Below are effective hole mass, band gap and effective electron mass for 6 crystals that contain sulfur. They come from calculations with PBE, carried out in FLEUR MaX-R8.1. The crystal structures had been relaxed with PBEsol before these calculations. The mean atomic mass column comes from the formulas, not from the calculations.

<table>
<tr><th>crystal</th><th>structure</th><th>hole mass (mₑ)</th><th>mean atomic mass (u)</th><th>band gap (eV)</th><th>electron mass (mₑ)</th></tr>
<tr><td>KInS2</td><td>R-3m</td><td>0.69</td><td>55</td><td>2.07</td><td>0.222</td></tr>
<tr><td>Al2GaInS6</td><td>R3</td><td>0.65</td><td>43</td><td>1.70</td><td>0.158</td></tr>
<tr><td>Zn3SeS2</td><td>P3m1</td><td>0.33</td><td>57</td><td>1.62</td><td>0.152</td></tr>
<tr><td>Hf2SN2</td><td>P6_3/mmc</td><td>0.44</td><td>83</td><td>0.89</td><td>0.442</td></tr>
<tr><td>MgPbSeS</td><td>R3m</td><td>0.30</td><td>86</td><td>0.77</td><td>0.278</td></tr>
<tr><td>PbS</td><td>rock salt</td><td>0.11</td><td>120</td><td>0.30</td><td>0.134</td></tr>
</table>

- KInS2 has the largest band gap here, at 2.07 eV, and PbS the smallest, at 0.30 eV.
- Broadly, a larger band gap comes with a lower mean atomic mass in this table, although the pattern is not strict.
- The tendency does not hold for KInS2 and Al2GaInS6. Although KInS2 has the larger band gap, 2.07 eV compared with 1.70 eV, its mean atomic mass of 55 u is higher than the 43 u of Al2GaInS6.

As is usual for PBE, the calculated band gaps are likely to be smaller than measured ones.